You'll find 13 crystals of space group Amm2 listed below together with their minimum optical phonon frequency and formation energy, each calculated with PET-MAD-S 1.6+D3(BJ) using UPET.

<table>
<tr><th>crystal</th><th>min. optical phonon at Γ (cm⁻¹)</th><th>formation energy (eV/atom)</th></tr>
<tr><td>ScNbF8</td><td>79.30</td><td>-3.6490</td></tr>
<tr><td>AlB5Sb6</td><td>-157.35</td><td>0.8417</td></tr>
<tr><td>Al4SbAs3</td><td>55.89</td><td>-0.4710</td></tr>
<tr><td>GaB5P2N4</td><td>-82.53</td><td>-0.3738</td></tr>
<tr><td>Al2Ga2SbAs3</td><td>56.99</td><td>-0.4133</td></tr>
<tr><td>Al2B4SbN5</td><td>-217.47</td><td>-0.1866</td></tr>
<tr><td>Al2B4PN5</td><td>-183.67</td><td>-0.4238</td></tr>
<tr><td>TiMoN2F4</td><td>89.50</td><td>-2.1436</td></tr>
<tr><td>NbInF8</td><td>50.78</td><td>-3.0868</td></tr>
<tr><td>Zn4Te2SeS</td><td>46.62</td><td>-0.7138</td></tr>
<tr><td>Mg3Cd5Te8</td><td>28.49</td><td>-0.7432</td></tr>
<tr><td>Al2B4AsN5</td><td>-172.16</td><td>-0.3587</td></tr>
<tr><td>K4Ag2BiAs</td><td>56.34</td><td>-0.4638</td></tr>
</table>

In most cases a higher formation energy goes with a lower minimum optical phonon frequency, although there are exceptions. Take Al2Ga2SbAs3 and Mg3Cd5Te8, which do not fit: the formation energy of Al2Ga2SbAs3 is higher (-0.4133 eV/atom, against -0.7432 eV/atom for Mg3Cd5Te8), whilst its minimum optical phonon frequency is higher (56.99 cm⁻¹, against 28.49 cm⁻¹).

The negative entries in the phonon table are imaginary frequencies written as negative numbers. Wherever one appears, the structure isn't stable in this form.